**The maximum shift of a host atom and defect formation energy of oxygen interstitials**

This table contains 13 oxygen interstitials together with their maximum shift of a host atom and defect formation energy. None of the values were taken from elsewhere, since I calculated all of them with MACE-MPA-0 in MACE 0.3.16.

| crystal | crystal structure | defect | max. shift of a host atom (Å) | defect formation energy (eV) |
|---|---|---|---|---|
| ScN | rock salt | O interstitial, cell of 33 atoms | 0.5 | 1.14 |
| Ti3TaSi4 | Pmmm | O interstitial, cell of 33 atoms | 0.5 | -0.99 |
| MgZn4O5 | I-4 | O interstitial, cell of 31 atoms | 0.8 | 1.46 |
| Si3N4 | P31c | O interstitial, cell of 29 atoms | 0.4 | 1.75 |
| Zr3HfO8 | I-42m | O interstitial, cell of 25 atoms | 0.9 | 1.96 |
| Pt3Pb | Cu3Au type | O interstitial, cell of 33 atoms | 0.3 | 0.52 |
| BaSnO3 | cubic perovskite | O interstitial, cell of 41 atoms | 0.6 | 1.77 |
| MgTe | NiAs type | O interstitial, cell of 49 atoms | 0.8 | -1.65 |
| AlGaIn2O6 | Cm | O interstitial, cell of 31 atoms | 0.8 | 1.10 |
| AlP | Imm2 | O interstitial, −1% biaxial strain in the (110) plane, cell of 33 atoms | 0.5 | -1.84 |
| HfTaNbC3 | I4mm | O interstitial, cell of 31 atoms | 0.3 | 1.72 |
| InN | wurtzite | O interstitial, cell of 37 atoms | 0.6 | 0.41 |
| Hf3Al4C6 | R-3m | O interstitial, cell of 53 atoms | 0.3 | -1.39 |

The defect formation energy ranges from -1.84 eV for the O interstitial in AlP to 1.96 eV for the O interstitial in Zr3HfO8. Comparing the defect formation energy with the maximum shift of a host atom, I did not see a consistent pattern in these crystals. The 4 crystals that contain oxygen have a mean defect formation energy of 1.57 eV, while the others have a mean of -0.04 eV.